Each row gives one of 12 crystals of space group P6_3/mmc. The columns hold the mean nearest-neighbour distance and maximum zone-centre phonon frequency without LO shift, as calculated with PBE in VASP 6.6.1.

```
crystal  mean nearest-neighbour distance (Å)  max. phonon at Γ, no LO shift (cm⁻¹)
LiNbO2                                  2.13                                 686.0
La                                      3.73                                  69.9
RbCl                                    3.27                                 119.9
YCuO2                                   1.95                                 701.0
Pt2Si3                                  2.48                                 332.2
Na2CdSn                                 3.14                                 165.6
InAu2                                   2.83                                 139.4
Pd                                      2.78                                 211.8
Rb3As                                   3.57                                  94.8
CsCaBr3                                 3.12                                 265.7
SrAuAs                                  2.87                                 150.9
Pd2Si                                   2.55                                 311.2
```

The largest mean nearest-neighbour distance here is 3.73 Å, for La. The smallest is 1.95 Å, for YCuO2. Where the mean nearest-neighbour distance is larger, the maximum zone-centre phonon frequency without LO shift is mostly lower. Na2CdSn and InAu2 do not fit the tendency. The mean nearest-neighbour distance is 3.14 Å for Na2CdSn and 2.83 Å for InAu2. The maximum zone-centre phonon frequency without LO shift is 165.6 cm⁻¹ for Na2CdSn and 139.4 cm⁻¹ for InAu2, so the maximum zone-centre phonon frequency without LO shift of Na2CdSn is higher.